## Crystals of space group P4/mmm compared by elastic constant C44 and shear modulus

The table lists elastic constant C44 and shear modulus for 9 crystals of space group P4/mmm, calculated at the PET-OMAD-S level with UPET. The column of mean atomic mass follows directly from each formula.

```
crystal,mean atomic mass (u),C44 (GPa),shear modulus (GPa)
Al7Sn,38,27.0,20.0
ZrSF2,40,20.9,41.1
LiAgCl2,46,9.9,12.5
SrLi4Se2Br2,48,3.8,8.2
Re3MoO12,53,69.9,128.6
BaSrHf2O6,68,81.3,99.2
HfNbC2,74,123.4,160.0
TiRu6Mo,94,152.5,119.5
CaIn2Sn,97,24.2,22.1
```

The elastic constant C44 ranges from 3.8 GPa for SrLi4Se2Br2 to 152.5 GPa for TiRu6Mo. Where the elastic constant C44 is higher, the shear modulus is usually higher too. The trend does not hold for Al7Sn and ZrSF2: with a higher elastic constant C44 (27.0 GPa against 20.9 GPa), Al7Sn has a lower shear modulus (20.0 GPa against 41.1 GPa).